### Results for crystals of space group P4/mmm: minimum optical phonon frequency, volume per atom, maximum zone-centre phonon frequency without LO shift and formation energy

This table collects calculated minimum optical phonon frequency, volume per atom, maximum zone-centre phonon frequency without LO shift and formation energy for 9 crystals of space group P4/mmm. The calculations used MACE-MPA-0 and were carried out in MACE.

```
crystal	min. optical phonon at Γ (cm⁻¹)	volume per atom (Å³)	max. phonon at Γ, no LO shift (cm⁻¹)	formation energy (eV/atom)
Mg3Mn2Ni	57	16.16	258.16	0.128
MnCoNi6	143	11.22	256.37	-0.049
MgSnTeS	-164	26.04	204.33	-0.619
KLaRu2S6	-46	20.70	498.72	-0.758
TiTaSn2O6	-147	13.15	545.60	-2.259
Ca2NbRuO6	-121	12.82	687.13	-2.387
Ca2TaInO6	-155	13.76	800.89	-2.651
BaCaZr2O6	-140	14.90	783.81	-3.303
Hf3NbO8	-186	10.82	681.65	-3.368
```

As a rule, the minimum optical phonon frequency rises as the formation energy rises, although individual crystals deviate. The tendency does not hold for MgSnTeS and Ca2NbRuO6. Although MgSnTeS has a higher formation energy (-0.619 eV/atom against -2.387 eV/atom), its minimum optical phonon frequency is lower (-164 cm⁻¹ against -121 cm⁻¹). A mean minimum optical phonon frequency of -150 cm⁻¹ is found for the 5 crystals that contain oxygen. The other crystals average -2 cm⁻¹. MnCoNi6 shows the highest minimum optical phonon frequency in the table (143 cm⁻¹). The lowest minimum optical phonon frequency belongs to Hf3NbO8 (-186 cm⁻¹). Negative phonon frequencies in the table correspond to imaginary modes. They mark the structure as unstable in the form considered here.